## Computed ionisation energy and band gap for films with (11-20) faces

For 11 films with (11-20) faces, the ionisation energy and band gap were calculated with r2SCAN+rVV10 using the unnamed code. The results are tabulated below. The calculations started from structures already relaxed with PBEsol.

| crystal | crystal structure | film | ionisation energy (eV) | band gap (eV) |
|---|---|---|---|---|
| Zn3Hg2S5(11-20) | – | 8 Å, S at the surface | 6.1 | 1.8 |
| Zn3Hg2SeS4(11-20) | – | 8 Å, Se at the surface | 6.0 | 1.8 |
| Zn3Hg2TeS4(11-20) | – | 8 Å, Te at the surface | 5.8 | 1.9 |
| AlIn4As2P3(11-20) | R3m | 8.3 Å | 5.5 | 1.5 |
| CdHg4Te4Se(11-20) | R3m | 4.6 Å | 5.3 | 1.6 |
| AlInAsP(11-20) | R3m | 16.3 Å | 5.3 | 1.2 |
| In3AsPN(11-20) | P3m1 | 6.0 Å | 5.2 | 0.7 |
| Al2GaSb3(11-20) | P3m1 | 10.9 Å | 5.0 | 0.7 |
| GaIn3AsN3(11-20) | P3m1 | 5.4 Å | 4.9 | 0.2 |
| GeSnPb3C3(11-20) | P3m1 | 7.9 Å | 4.9 | 0.4 |
| CaFeSO(11-20) | P6_3mc | 3.7 Å | 4.2 | 1.1 |

Crystals with a higher ionisation energy mostly had a larger band gap as well. Zn3Hg2S5(11-20) and Zn3Hg2TeS4(11-20) were one exception. Although Zn3Hg2S5(11-20) had the higher ionisation energy (6.1 eV, against 5.8 eV for Zn3Hg2TeS4(11-20)), its band gap of 1.8 eV was smaller than the 1.9 eV of Zn3Hg2TeS4(11-20). Zn3Hg2S5(11-20) came out with the highest ionisation energy (6.1 eV), while CaFeSO(11-20) had the lowest ionisation energy (4.2 eV). The mean ionisation energy was 6.0 eV among the 3 crystals that contain zinc and 5.0 eV among the rest.